Below are the calculated minimum direct gaps of 12 crystals that contain tin. The calculations used r2SCAN as implemented in VASP. All crystals were first relaxed with rev-vdW-DF2, and the calculations were then performed on the relaxed structures. The mean atomic mass in the table comes from the formula of each crystal rather than from the calculations.

| crystal | structure | minimum direct gap (eV) | mean atomic mass (u) |
|---|---|---|---|
| Sn2H2O | C2/m | 0.591 | 51 |
| Sn4Se3S | Pmm2 | 0.604 | 93 |
| ZnSn7O8 | Cm | 0.622 | 64 |
| CdSnS2 | P-6m2 | 0.813 | 74 |
| SnC | zinc blende | 0.915 | 65 |
| Sn2SeS | Pmc2_1 | 1.090 | 87 |
| SnC | wurtzite | 1.098 | 65 |
| SnC | P-6m2 | 1.150 | 65 |
| GeSnSe2 | Pmc2_1 | 1.165 | 87 |
| ZnSn3O4 | Cm | 1.641 | 61 |
| BaSnO2 | Pma2 | 2.093 | 72 |
| MgSnO2 | Cm | 2.382 | 44 |

The minimum direct gap ranges from 0.591 eV for Sn2H2O to 2.382 eV for MgSnO2. Sorting the crystals by mean atomic mass does not bring any clear order into their minimum direct gaps.